The outward shift of the neighbours and maximum shift of a host atom shown here were calculated for 14 point defects in crystals that contain iron with SevenNet 0.13.0 at the SevenNet-l3i5 level.

| crystal | crystal structure | defect | mean outward shift of neighbours (Å) | max. shift of a host atom (Å) |
|---|---|---|---|---|
| Hf2FeCuO6 | R3 | O vacancy (3-fold site), cell of 39 atoms | 0.2 | 0.65 |
| ScFeBi2O6 | R3 | Bi vacancy (site 2 of 2), cell of 29 atoms | 0.2 | 0.43 |
| HfZnFe2O6 | R3 | O vacancy (site 2 of 2), cell of 39 atoms | 0.1 | 0.25 |
| Ba2NbFeO6 | Amm2 | Ba vacancy, cell of 29 atoms | 0.0 | 0.27 |
| MgFeO2 | R-3m | Fe-on-Mg antisite, cell of 28 atoms | 0.0 | 0.04 |
| MnAl2FeRh4 | P4/mmm | Mn-on-Al antisite (site 2 of 2), cell of 32 atoms | 0.0 | 0.01 |
| Fe2Ni3Pt3 | P-4m2 | Fe vacancy (next to 8 Ni and 4 Pt), −2% biaxial strain in the (001) plane, cell of 31 atoms | 0.0 | 0.20 |
| ThFe2Si2 | I4/mmm | Fe-on-Th antisite, cell of 25 atoms | 0.0 | 0.06 |
| FePd3 | Cu3Au type | Fe-on-Pd antisite, cell of 32 atoms | 0.0 | 0.07 |
| Fe7Co | Im-3m | Fe vacancy (next to 2 Co and 6 Fe), cell of 31 atoms | 0.0 | 0.05 |
| Cr2FeS4 | spinel | Fe-on-Cr antisite, cell of 28 atoms | -0.1 | 0.07 |
| Fe3Ge | Cu3Au type | Ge vacancy, cell of 31 atoms | -0.1 | 0.06 |
| FeCo | CsCl type | Fe vacancy, cell of 31 atoms | -0.2 | 0.16 |
| FeH4Cl2O2 | C2/m | O vacancy, cell of 35 atoms | -0.6 | 0.63 |

The O vacancy in Hf2FeCuO6 has the largest maximum shift of a host atom in the table (0.65 Å), and the Mn-on-Al antisite in MnAl2FeRh4 has the smallest maximum shift of a host atom (0.01 Å). The table shows no clear relation between outward shift of the neighbours and maximum shift of a host atom. Averaged over the 6 crystals that contain oxygen, the maximum shift of a host atom is 0.38 Å. For the remaining crystals it is 0.09 Å.